This table contains calculated values of the mean nearest-neighbour distance and work function for 9 films that contain iron. The calculations were made with PBEsol in the unnamed plane-wave code.

| crystal | crystal structure | film | mean nearest-neighbour distance (Å) | work function (eV) |
|---|---|---|---|---|
| Al5Fe3(110) | P4/mmm | 6.2 Å | 2.45 | 4.67 |
| Fe3Co3NiPd2(10-10) | P31m | 3.8 Å | 2.38 | 4.63 |
| Fe5Ru2Si7(110) | – | 14 Å, Ru at the surface | 2.35 | 4.96 |
| Fe2O3(10-11) | R-3c | 7.8 Å | 1.82 | 5.18 |
| FeBi2(101) | I4/mcm | 8.7 Å | 2.62 | 4.02 |
| FeCo2Ni4(11-20) | R-3m | 6.1 Å | 2.36 | 4.54 |
| Fe6Co5Ni(010) | Cmmm | 17.8 Å | 2.40 | 4.94 |
| Fe2Co4Ni(100) | – | 10 Å, Co at the surface | 2.41 | 4.59 |
| FeCoB2(100) | Pmn2_1 | 7.5 Å | 1.92 | 5.15 |

Among the crystals listed, the mean nearest-neighbour distance is largest for FeBi2(101) at 2.62 Å and smallest for Fe2O3(10-11) at 1.82 Å. A tendency is seen for the mean nearest-neighbour distance to be smaller in crystals whose work function is larger. An exception is Al5Fe3(110): its work function is larger than that of FeCo2Ni4(11-20) (4.67 eV against 4.54 eV), yet its mean nearest-neighbour distance is larger (2.45 Å against 2.36 Å).